The table lists the change in volume per atom and distance to the site's neighbours of 14 hydrogen-doped crystals. All values were calculated with r2SCAN in the unnamed code.

```
crystal    crystal structure                     defect  change in volume (%)  mean distance to neighbours (Å)
GeO2                P4_12_12  H-doped, cell of 24 atoms                 3.361                           1.9883
SnO2                    Pbcn  H-doped, cell of 24 atoms                 2.208                           2.1668
Ga2O3                   Ia-3  H-doped, cell of 40 atoms                 1.582                           2.1133
MgZnGe2O6                 R3  H-doped, cell of 40 atoms                 1.216                           2.0261
CaSeO4                I4_1/a  H-doped, cell of 24 atoms                 1.057                           2.0732
MgZn7O8                   Pm  H-doped, cell of 32 atoms                 0.684                           2.0301
Nb2O5                   C2/c  H-doped, cell of 28 atoms                 0.637                           2.1853
Y2O3                    Ia-3  H-doped, cell of 40 atoms                 0.238                           2.3614
LaCuO2                  R-3m  H-doped, cell of 32 atoms                -0.348                           1.4969
WN                   WC type  H-doped, cell of 36 atoms                -0.379                           2.1814
HfO2                  Pca2_1  H-doped, cell of 24 atoms                -0.424                           2.2145
TaNbO5                    Pm  H-doped, cell of 28 atoms                -0.533                           1.9585
NiO                rock salt  H-doped, cell of 32 atoms                -0.877                           2.0493
OsO3               ReO3 type  H-doped, cell of 32 atoms                -1.203                           1.9010
```

The distance to the site's neighbours of H-doped Y2O3 is 2.3614 Å, the largest in the table. The distance to the site's neighbours of H-doped LaCuO2 is 1.4969 Å, the smallest. Knowing the change in volume per atom of a crystal here says little about its distance to the site's neighbours.